Calculated mean nearest-neighbour distance, Debye temperature and shear modulus of crystals of space group Cm that contain tellurium

Here we look at 7 crystals of space group Cm that contain tellurium. Their mean nearest-neighbour distance, Debye temperature and shear modulus were calculated with PET-MAD-S 1.6, using UPET 0.3.1, and are collected in the table.

```json
[
  {"crystal": "Zn4TeS3", "mean nearest-neighbour distance (Å)": 2.38, "elastic Debye temperature (K)": 304, "shear modulus (GPa)": 30.20},
  {"crystal": "Cd4TeS3", "mean nearest-neighbour distance (Å)": 2.58, "elastic Debye temperature (K)": 188, "shear modulus (GPa)": 14.46},
  {"crystal": "Mg2Cd3Te3Se2", "mean nearest-neighbour distance (Å)": 2.68, "elastic Debye temperature (K)": 181, "shear modulus (GPa)": 14.26},
  {"crystal": "Cd5HgTeSe5", "mean nearest-neighbour distance (Å)": 2.67, "elastic Debye temperature (K)": 168, "shear modulus (GPa)": 14.43},
  {"crystal": "Mg2ZnCd2Hg3Te8", "mean nearest-neighbour distance (Å)": 2.76, "elastic Debye temperature (K)": 156, "shear modulus (GPa)": 13.58},
  {"crystal": "Hg4TeS3", "mean nearest-neighbour distance (Å)": 2.59, "elastic Debye temperature (K)": 143, "shear modulus (GPa)": 12.59},
  {"crystal": "Cd5Pb3Te8", "mean nearest-neighbour distance (Å)": 2.88, "elastic Debye temperature (K)": 122, "shear modulus (GPa)": 9.23}
]
```

The mean nearest-neighbour distance ranges from 2.38 Å for Zn4TeS3 up to 2.88 Å for Cd5Pb3Te8. If we order the crystals by mean nearest-neighbour distance, the shear modulus mostly falls along the list. A case that runs against it is Mg2Cd3Te3Se2, whose mean nearest-neighbour distance of 2.68 Å exceeds the 2.59 Å of Hg4TeS3, while its shear modulus of 14.26 GPa is higher than the value for Hg4TeS3, 12.59 GPa. Consider Zn4TeS3 2.38 Å, Cd4TeS3 2.58 Å, Hg4TeS3 2.59 Å. Here a single element moves down its group, and the mean nearest-neighbour distance grows at each step.